Listed below are 9 tellurium vacancies together with their maximum shift of a host atom and outward shift of the neighbours, as calculated with PET-OMat-S in UPET 0.3.1.

| crystal | crystal structure | defect | max. shift of a host atom (Å) | mean outward shift of neighbours (Å) |
|---|---|---|---|---|
| LuTe2 | P4/nmm | Te vacancy (5-fold site), cell of 23 atoms | 0.232 | 0.22 |
| GaTe | – | Te vacancy, sheet, cell of 35 atoms | 0.411 | -0.35 |
| In2TeSe | P4/mmm | Te vacancy, cell of 31 atoms | 0.283 | -0.24 |
| MgZn2Te3 | P-4m2 | Te vacancy (site 1 of 4), cell of 23 atoms | 1.222 | -0.24 |
| GeBi2Te4 | – | Te vacancy (3-fold site), sheet, cell of 27 atoms | 0.157 | -0.07 |
| GeSb4Te4 | P-3m1 | Te vacancy (6-fold site), cell of 35 atoms | 0.263 | -0.03 |
| ZnCdTe2 | R3m | Te vacancy (next to 3 Cd and 1 Zn), cell of 27 atoms | 0.757 | -0.37 |
| MoTe2 | – | Te vacancy, sheet, cell of 35 atoms | 0.114 | -0.01 |
| GeSb2Te3Se | – | Te vacancy (next to 3 Ge and 3 Sb), sheet, cell of 27 atoms | 0.440 | -0.11 |

Crystals with a larger outward shift of the neighbours mostly show a smaller maximum shift of a host atom, even if a few do not follow this pattern. A counterexample is provided by the Te vacancy in MgZn2Te3 and the Te vacancy in GaTe. With an outward shift of the neighbours of -0.24 Å, the Te vacancy in MgZn2Te3 lies above the Te vacancy in GaTe at -0.35 Å, but its maximum shift of a host atom, at 1.222 Å, is larger than the 0.411 Å found for the Te vacancy in GaTe. The outward shift of the neighbours is largest for the Te vacancy in LuTe2 (0.22 Å) and smallest for the Te vacancy in ZnCdTe2 (-0.37 Å).